**Computed outward shift of the neighbours, defect formation energy and maximum shift of a host atom for point defects in crystals that contain aluminium**

This table collects the outward shift of the neighbours, defect formation energy and maximum shift of a host atom of 9 point defects in crystals that contain aluminium. Each value was calculated in MACE with MACE-MPA-0.

```
crystal	crystal structure	defect	mean outward shift of neighbours (Å)	defect formation energy (eV)	max. shift of a host atom (Å)
Al4AsP3	Amm2	P-on-As antisite, −1.2% biaxial strain in the (001) plane, cell of 32 atoms	-0.063	-0.41	0.1
LuAl2	cubic Laves	Lu vacancy, cell of 23 atoms	0.006	0.77	0.1
Al2Pt	antifluorite	Al vacancy, cell of 23 atoms	0.031	0.95	0.0
Al5Sb2P3	R3m	Al-on-Sb antisite (site 2 of 2), cell of 40 atoms	-0.090	1.47	0.1
Al3Ga2InN6	P3m1	Ga-on-Al antisite (site 3 of 3), cell of 36 atoms	0.053	1.84	0.1
ZrVAl6	P4/mmm	Zr vacancy, cell of 31 atoms	-0.088	1.98	0.1
AlGa4As5	Imm2	As vacancy (next to 1 Al and 3 Ga), cell of 29 atoms	-0.428	2.83	0.5
GaAlAs2	P3m1	Al vacancy, −0.8% biaxial strain in the (0001) plane, cell of 35 atoms	-0.256	3.02	0.3
Al2SiO5	Pnnm	O vacancy (site 1 of 4), cell of 31 atoms	-0.141	6.38	0.3
```

The defect formation energy and the maximum shift of a host atom tend to rise together: where the defect formation energy is higher, the maximum shift of a host atom is mostly larger too. The Al vacancy in Al2Pt and the P-on-As antisite in Al4AsP3 run against this tendency. The Al vacancy in Al2Pt has the higher defect formation energy of the two (0.95 eV and −0.41 eV), while its maximum shift of a host atom is smaller (0.0 Å and 0.1 Å). The defects are neutral, and their energies refer to atoms exchanged with the pure elements.